The data set covers 9 point defects in crystals that contain zinc. For each of them the table gives the maximum shift of a host atom and outward shift of the neighbours, calculated with CHGNet 0.3.0 in the chgnet package.

| crystal | crystal structure | defect | max. shift of a host atom (Å) | mean outward shift of neighbours (Å) |
|---|---|---|---|---|
| ZnSiN2 | R3m | Si vacancy, cell of 27 atoms | 0.5 | 0.454 |
| MgZn2O3 | R3 | Zn vacancy (site 2 of 2), cell of 23 atoms | 0.3 | 0.207 |
| ZnCd3SeS3 | R3m | Cd-on-Zn antisite, cell of 32 atoms | 0.2 | 0.171 |
| Sr2ZnMoO6 | I4/m | O vacancy (6-fold site), cell of 29 atoms | 0.2 | 0.153 |
| MgZnGe4O10 | Amm2 | Zn-on-Ge antisite (site 2 of 2), cell of 48 atoms | 0.2 | 0.135 |
| Mg3ZnO4 | C2/m | Zn vacancy, cell of 31 atoms | 0.1 | 0.112 |
| ZnS | R3m | Zn vacancy (site 3 of 5), cell of 29 atoms | 0.1 | 0.067 |
| Zn2Cd4Se5S | P3m1 | Cd vacancy (site 3 of 4), cell of 35 atoms | 0.2 | -0.048 |
| ZnCd3Se2S2 | P3m1 | S-on-Se antisite (next to 3 Cd and 1 Zn), cell of 32 atoms | 0.1 | -0.105 |

As a rule, the maximum shift of a host atom is larger where the outward shift of the neighbours is larger, though not in every case. Compare the Zn vacancy in Mg3ZnO4 with the Cd vacancy in Zn2Cd4Se5S. With 0.112 Å against -0.048 Å, the Zn vacancy in Mg3ZnO4 has a larger outward shift of the neighbours, yet its maximum shift of a host atom of 0.1 Å is smaller than the 0.2 Å of the Cd vacancy in Zn2Cd4Se5S. The mean outward shift of the neighbours comes to 0.021 Å over the 4 crystals that contain sulfur, and to 0.212 Å over all others.